We consider 8 crystals that contain germanium. Their band gap, density and volume per atom were calculated at the r2SCAN+D3(BJ) level with VASP and are listed in the table.

```
crystal            band gap (eV)  density (g/cm³)  volume per atom (Å³)
MgGeO3 (Pnma)              3.987            5.299                   9.1
Ge3Sb2O9 (P6_3/m)          3.564            4.867                  14.8
MgGeN2 (R-3m)              3.112            5.590                   9.3
In2Ge2O7 (Fd-3m)           2.099            7.022                  10.5
CrGeTe3 (R-3)              0.542            5.995                  28.1
MgGeN2 (P-6m2)             0.000            4.800                  10.8
BaIn2AuGe (I4mm)           0.000            8.300                  25.5
CaGe2 (CdI2 type)          0.000            4.529                  22.7
```

The volume per atom does not follow the density in any evident way here. The densities discussed here are obtained by dividing the mean atomic mass, in u, by the volume per atom, in Å³, and multiplying by 1.6605 to express the result in g/cm³. Among these crystals, BaIn2AuGe has the highest density, 8.300 g/cm³, and CaGe2 the lowest, 4.529 g/cm³.